Point defects in crystals that contain oxygen: distance to the site's neighbours and maximum gap near the Fermi level

For 6 point defects in crystals that contain oxygen, the table gives the distance to the site's neighbours and maximum gap near the Fermi level as calculated with PBE in VASP.

| crystal | crystal structure | defect | mean distance to neighbours (Å) | max. gap near the Fermi level (eV) |
|---|---|---|---|---|
| WO3 | P4/nmm | 12.5% Ta | 1.948 | 0.9 |
| CoCO3 | R-3c | 12.5% Cu | 2.161 | 0.8 |
| Sr2TiPbO6 | P4mm | Ta-doped, cell of 40 atoms | 1.840 | 0.4 |
| MgZnO2 | R-3m | Cu-doped, −1.6% biaxial strain in the (0001) plane, cell of 28 atoms | 2.138 | 1.1 |
| ZrO2 | C2/m | 12.5% Y | 2.263 | 4.1 |
| BaSrTi2O6 | Cm | 16.7% N | 2.064 | 1.0 |

Of all the crystals listed, ZrO2 with 12.5% Y has the largest maximum gap near the Fermi level (4.1 eV) and Ta-doped Sr2TiPbO6 the smallest (0.4 eV). In most cases, a crystal with a larger distance to the site's neighbours also has a larger maximum gap near the Fermi level. CoCO3 with 12.5% Cu goes against this tendency. Its distance to the site's neighbours is larger than that of BaSrTi2O6 with 16.7% N (2.161 Å against 2.064 Å), yet its maximum gap near the Fermi level, 0.8 eV, is smaller than the 1.0 eV of BaSrTi2O6 with 16.7% N.